**Distance to the site's neighbours and maximum gap near the Fermi level for a set of point defects in crystals that contain selenium**

Values of distance to the site's neighbours and maximum gap near the Fermi level were computed with r2SCAN+D4 in the unnamed plane-wave code for 8 point defects in crystals that contain selenium. They are listed below.

| crystal | crystal structure | defect | mean distance to neighbours (Å) | max. gap near the Fermi level (eV) |
|---|---|---|---|---|
| BaAl2Se2S2 | Cccm | O-doped, cell of 28 atoms | 1.78 | 3.8 |
| Sr5TeSe4 | I4/m | S-doped, cell of 40 atoms | 3.10 | 2.5 |
| SiSe2 | Ibam | Bi-doped, cell of 48 atoms | 2.81 | 2.0 |
| MgZn4Te2Se3 | Cm | 6.67% As | 2.39 | 1.8 |
| Ga2TeSe | R3m | Cl-doped, −0.5% biaxial strain in the (0001) plane, cell of 28 atoms | 2.61 | 0.9 |
| Ga3InSe4 | P2_1/m | Hg-doped, cell of 32 atoms | 2.62 | 0.9 |
| Ga2TeSe2 | I4_1md | Sb-doped, cell of 30 atoms | 2.63 | 0.8 |
| BiSeO | I4/mmm | As-doped, cell of 30 atoms | 2.31 | 0.3 |

A clear trend of the maximum gap near the Fermi level with the distance to the site's neighbours is not found for these crystals. The 3 crystals that contain gallium have a mean maximum gap near the Fermi level of 0.9 eV. For the others, the mean is 2.1 eV.